# Computed band gaps for crystals that contain molybdenum

Below are calculated values for 6 crystals that contain molybdenum. The table gives the band gaps, computed with G0W0@PBE in VASP 6.6.1. Before these calculations, the structures had been relaxed with rev-vdW-DF2. Unlike the other columns, the mean atomic mass was not calculated. It is taken from the formula.

```
crystal      structure  mean atomic mass (u)  band gap (eV)
MoTeSe           P-3m1                 100.8           0.82
W3MoTeSe2S5         Pm                  91.1           1.23
WMo3Te6S2           Pm                 108.5           0.87
W3MoTe3S5           Pm                  99.2           1.13
WMo3Te6SeS          Pm                 112.4           0.89
WMo3Te5S3           Pm                 100.5           1.01
```

Crystals with a larger band gap mostly have a lower mean atomic mass. WMo3Te6SeS and MoTeSe break the tendency. With 0.89 eV, WMo3Te6SeS has a larger band gap than MoTeSe, which has 0.82 eV. Yet the mean atomic mass of WMo3Te6SeS, 112.4 u, is higher than that of MoTeSe, 100.8 u.